## Crystals with the cubic perovskite structure: lattice parameter a and density

For 14 crystals with the cubic perovskite structure, the lattice parameter a and density given here were computed at the PBE level using VASP 6.6.1. Of the quantities listed, the mean atomic mass is the one determined by the formula and not by the calculations.

| crystal | a (Å) | mean atomic mass (u) | density (g/cm³) |
|---|---|---|---|
| GaInPb3 | 5.855 | 161.23 | 6.668 |
| GaPbI3 | 6.332 | 131.52 | 4.301 |
| BaWF3 | 4.404 | 75.63 | 7.353 |
| RbVSe3 | 5.571 | 74.66 | 3.585 |
| ScTlS3 | 5.036 | 69.10 | 4.491 |
| CsRuSi3 | 4.808 | 63.65 | 4.756 |
| NaTiBr3 | 5.301 | 62.11 | 3.463 |
| NbAgCl3 | 4.978 | 61.43 | 4.135 |
| ZrInS3 | 4.887 | 60.44 | 4.264 |
| RbCdF3 | 4.501 | 50.97 | 4.641 |
| BaFeO3 | 3.972 | 48.23 | 6.387 |
| CrInF3 | 4.238 | 44.76 | 4.884 |
| LiSnF3 | 4.657 | 36.53 | 3.001 |
| LiCrF3 | 4.089 | 23.19 | 2.816 |

The lattice parameters a range from 3.972 Å for BaFeO3 to 6.332 Å for GaPbI3. A higher mean atomic mass usually goes with a larger lattice parameter a in this table. One departure concerns BaWF3 and NbAgCl3. The mean atomic mass is 75.63 u for BaWF3 and 61.43 u for NbAgCl3, while the lattice parameter a is 4.404 Å and 4.978 Å respectively, so the lattice parameter a of BaWF3 is smaller despite the higher mean atomic mass. Splitting the table by whether the crystals contain fluorine gives mean lattice parameters a of 4.378 Å for those 5 and 5.193 Å for the rest. For BaWF3 the mean atomic mass is 75.63 u and the lattice parameter a 4.404 Å. For RbVSe3 the values are 74.66 u and 5.571 Å, so only the lattice parameter a differs appreciably.